Below are the defect formation energy and density of states near the Fermi level for 8 point defects in crystals that contain niobium. I computed every value with r2SCAN+SOC in the unnamed code.

| crystal | crystal structure | defect | defect formation energy (eV) | DOS within 0.4 eV of the Fermi level (states/eV per atom) |
|---|---|---|---|---|
| Zr3NbC2N2 | R-3m | Zr-on-Nb antisite, cell of 32 atoms | -0.6 | 0.30 |
| TaNbC2 | R-3m | H interstitial, cell of 29 atoms | 1.8 | 0.30 |
| NbWSi2C4 | P3m1 | Si vacancy (site 1 of 2), cell of 31 atoms | 6.0 | 0.39 |
| Nb5Ge3B | P6_3/mcm | Nb vacancy (17-fold site), cell of 35 atoms | 2.8 | 0.44 |
| Sr3NbAl2O9 | P-3m1 | Sr vacancy (site 2 of 2), cell of 44 atoms | 9.7 | 0.44 |
| Nb10Si6C | P-31m | Nb interstitial, cell of 35 atoms | 5.2 | 0.46 |
| Nb3Ru | P4/mmm | Ru vacancy, cell of 31 atoms | 3.6 | 0.67 |
| TaNb4Mo5 | P4/mmm | Nb-on-Ta antisite, cell of 40 atoms | 0.1 | 0.70 |

The Sr vacancy in Sr3NbAl2O9 has the highest defect formation energy in the table (9.7 eV), and the Zr-on-Nb antisite in Zr3NbC2N2 has the lowest defect formation energy (-0.6 eV). There is no clear trend linking the defect formation energy to the density of states near the Fermi level across these rows.

Defect energies are for neutral defects, with atoms exchanged with the pure elements.